Calculations with r2SCAN, carried out in the unnamed code, provide the density of states near the Fermi level, maximum shift of a host atom, defect formation energy and outward shift of the neighbours of the 11 carbon vacancies in crystals that contain carbon listed in the table below.

```
crystal,crystal structure,defect,DOS within 0.4 eV of the Fermi level (states/eV per atom),max. shift of a host atom (Å),defect formation energy (eV),mean outward shift of neighbours (Å)
Zr2Ta5C7,C2/m,"C vacancy (site 1 of 4), cell of 27 atoms",0.3,0.12,1.0,0.085
Ti2CN,Pmmn,"C vacancy, cell of 31 atoms",0.3,0.12,1.3,0.109
HfNbC2,P4/mmm,"C vacancy (next to 4 Hf and 2 Nb), cell of 31 atoms",0.3,0.14,1.4,0.084
Hf2TaNbC4,C2/m,"C vacancy (site 4 of 4), cell of 31 atoms",0.3,0.07,1.5,0.056
Hf2Ti4C3N3,Cm,"C vacancy (site 3 of 3), cell of 23 atoms",0.3,0.11,1.5,0.093
Zr3C2,R-3c,"C vacancy, cell of 29 atoms",0.6,0.11,1.7,0.069
TaNb3C3,R3m,"C vacancy (site 1 of 3), +1.5% biaxial strain in the (0001) plane, cell of 27 atoms",0.4,0.08,2.0,0.039
Zr4CN3,Pmmm,"C vacancy, cell of 31 atoms",0.3,0.10,2.1,0.090
Hf2CN,C2/m,"C vacancy, cell of 31 atoms",0.2,0.10,2.3,0.080
Ta6C2N,P312,"C vacancy (site 1 of 2), cell of 26 atoms",0.4,0.03,2.7,-0.007
Ta2W2CN3,Cmm2,"C vacancy, cell of 31 atoms",0.3,0.06,3.1,-0.013
```

On the whole, the outward shift of the neighbours is larger where the maximum shift of a host atom is larger. Compared with the C vacancy in Hf2Ti4C3N3, the C vacancy in HfNbC2 has the larger maximum shift of a host atom (0.14 Å against 0.11 Å) and nevertheless the smaller outward shift of the neighbours (0.084 Å against 0.093 Å), contrary to the tendency. The outward shift of the neighbours ranges from −0.013 Å for the C vacancy in Ta2W2CN3 to 0.109 Å for the C vacancy in Ti2CN. The mean outward shift of the neighbours is 0.032 Å for the 5 crystals that contain tantalum and 0.087 Å for those that do not. Only neutral defects are treated, with energies defined relative to the pure elements as the source and sink of atoms.